Single layers: mean nearest-neighbour distance and ionisation energy

The mean nearest-neighbour distance and ionisation energy given here for 16 single layers are results of PBEsol calculations carried out with GPAW 26.7.0.

| crystal | mean nearest-neighbour distance (Å) | ionisation energy (eV) |
|---|---|---|
| Pb4Se3S | 2.759 | 4.37 |
| Al2PN | 1.925 | 4.64 |
| Al4PN3 | 1.871 | 4.93 |
| BiSb3Te3Se3 | 2.852 | 5.14 |
| Bi4Sb2Te9 | 3.030 | 5.16 |
| CdS | 2.648 | 5.19 |
| TaReSe4 | 2.516 | 5.28 |
| PbP | 2.623 | 5.35 |
| WMoSe2S2 | 2.436 | 5.51 |
| ZrHfSnSe5S | 2.607 | 5.81 |
| Ga3Tl3Se4S2 | 2.461 | 5.83 |
| Bi4Sb2S9 | 2.710 | 5.98 |
| CdGeI6 | 2.778 | 6.06 |
| TiSe2 | 2.535 | 6.08 |
| HfSnS4 | 2.540 | 6.52 |
| GeSn3S8 | 2.499 | 6.58 |

No systematic connection between the ionisation energy and the mean nearest-neighbour distance can be made out from the values listed. A mean nearest-neighbour distance of 3.030 Å is calculated for Bi4Sb2Te9, the largest value in the table. The smallest, 1.871 Å, belongs to Al4PN3.